# Density, mean nearest-neighbour distance, elastic constant C13 and bulk modulus for crystals of four elements

The table lists density, mean nearest-neighbour distance, elastic constant C13 and bulk modulus for 12 crystals of four elements, calculated with PET-OMat-S in UPET.

| crystal | density (g/cm³) | mean nearest-neighbour distance (Å) | C13 (GPa) | bulk modulus (GPa) |
|---|---|---|---|---|
| RbAgC2N2 (R-3) | 2.4 | 1.6325 | 11.6 | 10.38 |
| KIn2AsC (P4mm) | 4.3 | 2.5505 | 18.9 | 28.04 |
| Mg6Cd2Se3S5 (P3m1) | 3.2 | 2.5079 | 34.2 | 49.93 |
| BaZrP2O8 (P-3m1) | 3.7 | 1.7073 | 27.9 | 62.93 |
| PtGeTeS (R3m) | 8.6 | 2.6596 | 57.7 | 70.41 |
| Si4Ge4SnC (R3m) | 4.3 | 2.2975 | 43.3 | 70.63 |
| MnFeC2O6 (R-3) | 3.7 | 1.4796 | 61.2 | 100.60 |
| Ba3Mn4PbO12 (P-3m1) | 6.5 | 2.1236 | 45.2 | 108.56 |
| Co2NiCu4Ir (P4/mmm) | 11.0 | 2.4673 | 178.4 | 180.15 |
| NbWSi2C4 (P3m1) | 6.6 | 1.9485 | 133.4 | 202.04 |
| Hf2TiVN4 (I4/mmm) | 10.0 | 2.1853 | 106.8 | 241.33 |
| TaNbCr2N2 (P4mm) | 10.0 | 2.0880 | 149.0 | 294.82 |

The bulk modulus is mostly higher where the elastic constant C13 is higher. Against this tendency, the elastic constant C13 of Co2NiCu4Ir exceeds that of Hf2TiVN4 (178.4 GPa against 106.8 GPa), while its bulk modulus is lower: 180.15 GPa against 241.33 GPa. The highest elastic constant C13 belongs to Co2NiCu4Ir (178.4 GPa), the lowest to RbAgC2N2 (11.6 GPa).